Each of the 7 films with (100) faces in the table was calculated with PBEsol+D3(BJ) in SIESTA 5.4.2, and the columns give the resulting ionisation energy, electron affinity and band gap. Before these calculations, all structures had been relaxed with PBEsol.

| crystal | crystal structure | film | ionisation energy (eV) | electron affinity (eV) | band gap (eV) |
|---|---|---|---|---|---|
| KCuS2(100) | Cmcm | 5.4 Å | 4.341 | 3.585 | 0.8 |
| GaIn2P3(100) | I-4m2 | 4.0 Å | 5.228 | 3.644 | 1.6 |
| AgAuTe(100) | Cmcm | 4.4 Å | 5.249 | 3.114 | 2.1 |
| GaInP2(100) | Pmn2_1 | 6.0 Å | 5.307 | 4.702 | 0.6 |
| SnO2(100) | I4/m | 5.3 Å | 6.814 | 6.542 | 0.3 |
| Ga2O3(100) | C2/m | 11.9 Å | 7.056 | 4.927 | 2.1 |
| Al2O3(100) | C2/m | 5.8 Å | 7.141 | 2.972 | 4.2 |

Most crystals with a larger electron affinity show a smaller band gap, although the pattern is not strict. Ga2O3(100) has a larger electron affinity than KCuS2(100) (4.927 eV against 3.585 eV), yet its band gap is larger: 2.1 eV against 0.8 eV. The largest band gap in the table belongs to Al2O3(100) (4.2 eV), the smallest to SnO2(100) (0.3 eV).